Computed maximum atomic spin moment and formation energy of crystals that contain manganese

Using VASP 6.6.1 at the PBEsol level, we obtain the maximum atomic spin moment and formation energy of 11 crystals that contain manganese, listed in the table. The column for the mean atomic mass follows from each formula and needs no calculation.

\begin{tabular}{lrrrr}
\hline
crystal & structure & mean atomic mass (u) & max. spin moment of an atom (μB) & formation energy (eV/atom) \\
\hline
VMnCuF6 & P4\_2nm & 31 & 4.517 & -2.184 \\
LiMnPO4 & I-4 & 22 & 4.426 & -2.151 \\
MnHgSeS & Cm & 92 & 4.064 & -0.260 \\
MnFe2Ni5Pt4 & Pmm2 & 103 & 3.446 & -0.174 \\
Li12Mn4SO11 & Amm2 & 18 & 3.425 & -1.777 \\
MnCrCoRh & P4/nmm & 67 & 3.241 & 0.104 \\
MnZn4Ni3 & P4/mmm & 62 & 2.807 & -0.175 \\
Sr2MnSnO6 & I4/m & 44 & 2.681 & -2.341 \\
MnCd2SiO6 & Fm-3m & 40 & 2.532 & -1.622 \\
Mn2ZnO6 & P-31m & 30 & 2.086 & -1.467 \\
MnIrGe2 & P6/mmm & 98 & 1.881 & -0.085 \\
\hline
\end{tabular}

The formation energy spans from -2.341 eV/atom for Sr2MnSnO6 to 0.104 eV/atom for MnCrCoRh. The table shows a tendency for the mean atomic mass to increase with the formation energy. A case that does not fit is the comparison of Li12Mn4SO11 (formation energy -1.777 eV/atom, mean atomic mass 18 u) with Sr2MnSnO6 (formation energy -2.341 eV/atom, mean atomic mass 44 u), where the higher formation energy is accompanied by a lower mean atomic mass. Close values of the formation energy (-0.174 eV/atom for MnFe2Ni5Pt4, -0.175 eV/atom for MnZn4Ni3) do not bring close values of the mean atomic mass, which are 103 u and 62 u. Averaging over the 5 crystals that contain oxygen, we obtain a formation energy of -1.872 eV/atom. The remaining crystals average -0.462 eV/atom. Calculations of this kind leave open whether each crystal can actually be made, and some of the crystals exist only on paper.